# Calculated values of minimum direct gap, mean nearest-neighbour distance and electron affinity for films that contain tellurium

For 19 films that contain tellurium, we calculated the minimum direct gap, mean nearest-neighbour distance and electron affinity with PBEsol, using VASP. The results are given below.

```
crystal              crystal structure                     film  minimum direct gap (eV)  mean nearest-neighbour distance (Å)  electron affinity (eV)
SrTe(110)                            –   9 Å, Sr at the surface                     1.85                                 3.21                   2.628
Mg5TeS4(100)                     I-4m2                    4.1 Å                     1.23                                 2.40                   3.248
Cd2Pb3Te2S3(11-20)                 R3m                    4.2 Å                     1.77                                 2.66                   3.253
YInTeSe(11-20)                     R3m                    6.3 Å                     1.28                                 2.83                   3.265
Mg5Zn5Te4Se6(11-20)                  –  10 Å, Te at the surface                     2.21                                 2.49                   3.535
MgZnHgTe3(11-20)                  P3m1                    6.7 Å                     1.50                                 2.68                   3.770
CdPbTe2(11-20)                    R-3m                    4.4 Å                     1.38                                 2.83                   3.931
AlAuTe2(11-20)                     R3m                    8.9 Å                     1.46                                 2.60                   3.960
Cd3TeSeS(010)                       Cm                    6.5 Å                     1.56                                 2.56                   4.006
GeSnTeS(11-20)                     R3m                    8.2 Å                     0.78                                 2.57                   4.052
Bi3SbTe3Se3(010)                    Cm                    8.5 Å                     0.92                                 2.74                   4.103
MgHgTeSe(11-20)                   P3m1                    6.7 Å                     1.53                                 2.61                   4.155
ZnHg4Te5(11-20)                    R3m                    9.1 Å                     0.78                                 2.72                   4.191
In2TeC(11-20)                      R3m                    7.9 Å                     0.76                                 2.32                   4.200
Cd5TeS4(11-20)                     R3m                    8.4 Å                     1.42                                 2.51                   4.246
Te8Se(100)                          C2                   14.8 Å                     0.51                                 2.79                   4.247
Hg2TeSe(110)                         –   9 Å, Te at the surface                     0.45                                 2.64                   4.342
Hg3Te2Se(100)                    I-4m2                    6.8 Å                     0.57                                 2.71                   4.386
IrSbTe(100)                     Pca2_1                   16.0 Å                     0.40                                 2.60                   4.621
```

The electron affinity is largest for IrSbTe(100) (4.621 eV) and smallest for SrTe(110) (2.628 eV). A larger minimum direct gap is, in most cases, accompanied by a smaller electron affinity. Cd3TeSeS(010) departs from this trend. Its minimum direct gap is larger than that of Mg5TeS4(100) (1.56 eV against 1.23 eV), yet its electron affinity is larger (4.006 eV against 3.248 eV).